Here we have 12 crystals that contain silicon, and for each one the minimum direct gap and static permittivity were calculated with PBE+D3(BJ), using VASP.

| crystal | minimum direct gap (eV) | static relative permittivity |
|---|---|---|
| Si2CO2 (I-4m2) | 2.8 | 6.77 |
| SiSeS (P3m1) | 1.4 | 13.62 |
| GeSiC2 (P-6m2) | 1.5 | 16.02 |
| V2MoSiO10 (P-4) | 1.7 | 12.82 |
| SiS2 (P4_2/nmc) | 1.9 | 7.79 |
| SiC (zinc blende) | 4.5 | 10.24 |
| SiS2 (Ibam) | 3.0 | 5.49 |
| SiS2 (CdI2 type) | 2.0 | 11.72 |
| SiPCl (Ima2) | 1.6 | 25.41 |
| Si3GeC2O4 (C2) | 2.4 | 7.24 |
| SiSe2 (Ibam) | 1.8 | 6.95 |
| SiGeN2 (R3m) | 2.2 | 10.21 |

If you sort by static permittivity, the minimum direct gaps tend to drop as you go, so a higher static permittivity mostly goes with a smaller minimum direct gap. Compare SiC with SiSe2. The static permittivity is higher for SiC (10.24 against 6.95), but the minimum direct gap of SiC is larger (4.5 eV against 1.8 eV).

Comparing SiPCl with SiSeS gives another case that breaks the pattern, since SiPCl has the higher static permittivity, 25.41 compared with 13.62, and yet its minimum direct gap of 1.6 eV is larger than the 1.4 eV of SiSeS. SiPCl comes out with the highest static permittivity in the table, 25.41, while SiS2 (Ibam) has the lowest, 5.49.